### Calculated Fermi velocities for crystals that contain selenium

Calculated Fermi velocities for 20 crystals that contain selenium are tabulated here. Method: PBE, program: VASP. Structures were relaxed beforehand with PBEsol. Unlike the other columns, the mean atomic mass needs no calculation: the formula fixes it.

```
crystal           mean atomic mass (u)  mean Fermi velocity (×10⁵ m/s)
AuSe (C2/m)                     137.97                             5.2
BiSe3 (R3m)                     111.47                             6.2
SnTeSe (P3m1)                   108.43                             7.0
PdTeSe (P3m1)                   104.33                             6.3
ZnCdSe2 (R-3m)                   83.93                             4.2
CdCuSe2 (R3m)                    83.47                             4.1
MgPbSeC (R3m)                    80.62                             2.6
GaCuSe2 (P4/mmm)                 72.80                             7.6
InCuSeS (P3m1)                   72.35                             2.7
Zr2SeN (R-3m)                    68.86                             4.8
Zr2SeC (R-3m)                    68.36                             3.6
CrNiSe2 (P-3m1)                  67.16                             3.3
KVSe2 (R3m)                      62.00                             0.9
KTiSe2 (R3m)                     61.23                             2.0
GaCuSeS (P3m1)                   61.08                             2.4
MnFeSeS (R3m)                    55.45                             3.2
Mn2SeS (P-6m2)                   55.23                             3.0
Mn2SeS (P3m1)                    55.23                             1.7
Mn2SeO (R-3m)                    51.21                             3.7
KTiSeO (Pmm2)                    45.48                             1.9
```

The mean atomic mass and the Fermi velocity tend to rise together, with some exceptions. Not every pair follows this. For MgPbSeC the mean atomic mass is 80.62 u, for Mn2SeO it is 51.21 u, yet the Fermi velocity of MgPbSeC, at 2.6 ×10⁵ m/s, is lower than the 3.7 ×10⁵ m/s of Mn2SeO.